Using VASP at the PBE level, the minimum direct gap, static permittivity, refractive index and minimum optical phonon frequency were obtained for 17 crystals that contain hydrogen. They are listed below.

\begin{tabular}{lrrrrr}
\hline
crystal & structure & minimum direct gap (eV) & static relative permittivity & long-wavelength refractive index & min. optical phonon at Γ (cm⁻¹) \\
\hline
CdHSCl & P6\_3mc & 2.5 & 11.53 & 1.94 & 10 \\
CsAsH2O4 & P2\_1 & 3.9 & 6.57 & 1.57 & 34 \\
PH4F & P6\_3mc & 5.7 & 40.18 & 1.44 & 39 \\
CaMgHN & I4\_1md & 1.7 & 92.04 & 2.45 & 46 \\
CaHClO & P6\_3mc & 5.3 & 7.39 & 1.69 & 56 \\
MgH4Cl2O2 & C2/m & 5.4 & 5.42 & 1.57 & 56 \\
H4NF & P6\_3mc & 6.2 & 4.00 & 1.33 & 62 \\
BaHBr & P4/nmm & 3.2 & 10.12 & 1.97 & 68 \\
RbNaH2O2 & Pm & 2.5 & 11.71 & 1.48 & 71 \\
LiHF2 & R-3m & 8.3 & 9.35 & 1.38 & 153 \\
KBH4 & F-43m & 6.4 & 5.28 & 1.52 & 162 \\
MgH2 & Pbcn & 3.8 & 10.96 & 2.00 & 178 \\
YHSe & P-6m2 & 1.9 & 14.57 & 2.96 & 179 \\
Li4HN & I4\_1/a & 2.4 & 11.70 & 2.29 & 181 \\
MgH2 & rutile & 4.6 & 10.27 & 1.98 & 184 \\
AlHO2 & Pmn2\_1 & 5.7 & 10.28 & 1.79 & 273 \\
SrH2 & fluorite & 2.9 & 9.57 & 1.90 & 595 \\
\hline
\end{tabular}

At 8.3 eV, the minimum direct gap of LiHF2 is the largest in the table. That of CaMgHN, 1.7 eV, is the smallest. Where the refractive index is higher, the minimum direct gap is mostly smaller. Compare MgH2 (rutile) with RbNaH2O2: the refractive index is 1.98 and 1.48 respectively, so MgH2 (rutile) has the higher refractive index, yet its minimum direct gap is larger (4.6 eV against 2.5 eV). The tendency also fails for MgH2 (Pbcn) and CdHSCl. Although MgH2 (Pbcn) has the higher refractive index of the two (2.00, against 1.94 for CdHSCl), its minimum direct gap is larger: 3.8 eV as opposed to 2.5 eV. The mean minimum direct gap is 6.7 eV over the 3 crystals that contain fluorine and 3.7 eV over the remainder.